Each row is one of 17 crystals that contain lead. The columns hold the transverse speed of sound, density and Poisson's ratio. We calculated them in UPET 0.3.1 with PET-OMAD-S.

```
crystal     structure  transverse speed of sound (km/s)  density (g/cm³)  Poisson's ratio
SnPb4TeSe4        R3m                              1.70            7.978            0.290
CaMo2PbO8         I-4                              2.31            5.708            0.317
LaSn2Pb        P4/mmm                              1.31            8.779            0.371
Si3Ge3PbC        P3m1                              2.91            5.288            0.254
Ru4Si3Pb           R3                              2.75           10.021            0.315
GePb4TeSe4        R3m                              1.66            8.002            0.293
Sc3PbSe4        Pm-3m                              2.22            6.203            0.321
CdPb3Se4        Pm-3m                              1.71            8.069            0.299
GeSn4PbSe6       C2/m                              1.98            6.575            0.292
MgPb2S3          Immm                              2.23            6.427            0.268
Mg8GePb3        Pm-3m                              2.34            4.876            0.197
HgPb3F8         Pm-3m                              1.43            8.286            0.401
CdPb2S3         P-3m1                              1.78            7.318            0.334
PbBi           P4/mmm                              0.90           11.440            0.412
SiGe2Pb         I-42d                              2.10            6.128            0.290
SnPb3Te3Se     P4/mmm                              1.59            7.881            0.280
BaPb3Se4        Pm-3m                              1.69            7.364            0.300
```

Crystals with a higher transverse speed of sound tend to have a lower density. Ru4Si3Pb and CdPb2S3 break the pattern. Ru4Si3Pb has the higher transverse speed of sound, at 2.75 km/s against 1.78 km/s. Its density, 10.021 g/cm³, is higher than the 7.318 g/cm³ of CdPb2S3. The mean density is 6.174 g/cm³ for the 5 crystals that contain germanium. It is 7.956 g/cm³ for all the others.